In this example, 16 crystals of space group Pm that contain arsenic are compared. Their band gaps were calculated with SCAN, using VASP. Before these calculations, the crystal structures had been relaxed with PBEsol. The column of mean atomic mass was not produced by the calculations. It is simply worked out from the formula.

| crystal | band gap (eV) | mean atomic mass (u) |
|---|---|---|
| Al2In4AsP5 | 1.50 | 61.9 |
| AlGaAsP | 1.49 | 50.7 |
| Al3InAs3P | 1.38 | 56.4 |
| AlGa3As3P | 1.36 | 61.5 |
| Al3GaInAs5 | 1.08 | 64.0 |
| Al4SbAsP2 | 0.78 | 45.8 |
| AlIn3As3P | 0.70 | 78.4 |
| Al2GaIn2As5 | 0.69 | 72.8 |
| Ga2In2As3P | 0.40 | 78.1 |
| ScTaAlAs | 0.00 | 82.0 |
| Ga2In2SbAs3 | 0.00 | 89.5 |
| ScVAlAs | 0.00 | 49.5 |
| AlSb3As3P | 0.00 | 81.0 |
| GaInSbAs | 0.00 | 95.3 |
| In4Sb2AsP | 0.00 | 101.1 |
| Ga6Sb3As2P | 0.00 | 80.4 |

A larger band gap mostly goes with a lower mean atomic mass in this table, but not in every case. The trend does not hold everywhere. Compared with ScVAlAs, AlIn3As3P has a larger band gap (0.70 eV against 0.00 eV), but its mean atomic mass is higher (78.4 u against 49.5 u). If only the 11 crystals that contain aluminium are considered, a mean band gap of 0.82 eV is obtained, compared with 0.08 eV for the remaining crystals.